Effective hole mass and transverse speed of sound across crystals of space group C2/m

The table lists effective hole mass and transverse speed of sound for 11 crystals of space group C2/m, calculated with PBEsol in VASP 6.6.1.

| crystal | hole mass (mₑ) | transverse speed of sound (km/s) |
|---|---|---|
| LaY2Cu3O6 | 1.80 | 2.47 |
| Lu2Si2O7 | 2.75 | 3.24 |
| Y2Sc2InN5 | 0.55 | 4.50 |
| Sc5GaN6 | 0.39 | 5.48 |
| K2NaN9 | 2.36 | 1.66 |
| Sc2AlInN4 | 0.64 | 4.84 |
| Lu2ScAlO6 | 1.20 | 3.03 |
| Ga2Si2O7 | 1.54 | 3.69 |
| CaMg2C3N6 | 1.06 | 3.31 |
| Sc4AlGaN6 | 0.43 | 5.49 |
| Mg2TiGeO6 | 0.97 | 4.11 |

The transverse speed of sound is highest for Sc4AlGaN6, at 5.49 km/s, and lowest for K2NaN9, at 1.66 km/s. Where the effective hole mass is larger, the transverse speed of sound is mostly lower. Lu2Si2O7 departs from this. Its effective hole mass is larger than that of LaY2Cu3O6 (2.75 mₑ against 1.80 mₑ), yet its transverse speed of sound is higher (3.24 km/s against 2.47 km/s). The mean transverse speed of sound is 4.67 km/s for the 5 crystals that contain scandium and 3.08 km/s for the remainder. These results say nothing about whether each crystal can be made, and some of them exist only as calculated structures.